Listed below are the shear modulus and volume per atom of 11 crystals of space group Pmm2, as calculated with PET-OMat-S in UPET.

| crystal | shear modulus (GPa) | volume per atom (Å³) |
|---|---|---|
| Co3Ni3Cu2 | 78 | 11.07 |
| Fe8Co4Ni3Pd | 43 | 11.64 |
| Ta2NbN3 | 174 | 11.64 |
| MnFeNi3Pd3 | 75 | 13.08 |
| Ti2TaWSi4 | 47 | 15.26 |
| Na4Fe4As3P | 28 | 17.57 |
| In2Co3Pd3Bi2 | 26 | 18.70 |
| Sc2TiNbAg4 | 32 | 18.75 |
| LuHfNbAl | 23 | 21.07 |
| AlGa3SbP3 | 41 | 22.85 |
| AlGaBiP | 31 | 26.62 |

An inverse relation between shear modulus and volume per atom is seen: the crystals with a higher shear modulus mostly show a smaller volume per atom. The tendency does not hold for AlGa3SbP3 and Na4Fe4As3P. With a shear modulus of 41 GPa, AlGa3SbP3 exceeds Na4Fe4As3P (28 GPa), but its volume per atom, 22.85 Å³, is larger than that of Na4Fe4As3P, 17.57 Å³. The largest volume per atom in the table is found for AlGaBiP (26.62 Å³), and the smallest volume per atom for Co3Ni3Cu2 (11.07 Å³).